# Table of distance to the site's neighbours, change in volume per atom and density of states near the Fermi level for point defects in crystals that contain sulfur

The following table holds calculated distance to the site's neighbours, change in volume per atom and density of states near the Fermi level for 14 point defects in crystals that contain sulfur. We run all calculations with optB88-vdW in CP2K.

```
crystal      crystal structure                      defect  mean distance to neighbours (Å)  change in volume (%)  DOS within 0.4 eV of the Fermi level (states/eV per atom)
Zr2Hf3Te5S5               P3m1                      25% Sc                           2.5040                -0.343                                                       0.24
ReSnS4                   P-6m2  Br-doped, cell of 24 atoms                           2.7838                 2.004                                                       0.49
TaMoS4                   P-6m2  As-doped, cell of 24 atoms                           2.5738                 0.544                                                       0.53
NbSnS4                   P-3m1  Ga-doped, cell of 24 atoms                           2.4813                -3.123                                                       0.48
TaWS4                    P-6m2  Al-doped, cell of 24 atoms                           2.4526                 1.339                                                       0.52
TaNbS8                    P422                    6.25% Se                           2.3546                 1.105                                                       0.24
TaWSeS3                   P3m1                    5.56% Sb                           2.9421                 2.403                                                       0.36
HfTiSn2S8                   Cm  Bi-doped, cell of 24 atoms                           2.7294                 1.511                                                       0.21
Sn2TeS3                   P3m1  As-doped, cell of 24 atoms                           2.7569                -0.714                                                       0.34
NbSn2Se3S3                P3m1  Te-doped, cell of 36 atoms                           2.8727                 1.175                                                       0.29
PtSeS                     P3m1                     8.33% P                           2.4180                -1.581                                                       0.18
TaNbTe2SeS                P3m1   N-doped, cell of 36 atoms                           2.0482                -0.722                                                       0.72
ReWMo2S8                  Imm2                     12.5% N                           2.0420                -3.518                                                       0.11
Ir3S8                      R-3  Se-doped, cell of 33 atoms                           2.4546                 1.158                                                       0.30
```

For distance to the site's neighbours, the values run between 2.0420 Å for ReWMo2S8 with 12.5% N and 2.9421 Å for TaWSeS3 with 5.56% Sb. In most cases, a larger change in volume per atom goes together with a larger distance to the site's neighbours. One departure is seen for Al-doped TaWS4, whose change in volume per atom of 1.339 % is larger than the -0.714 % of As-doped Sn2TeS3, while its distance to the site's neighbours of 2.4526 Å is smaller than the 2.7569 Å of As-doped Sn2TeS3.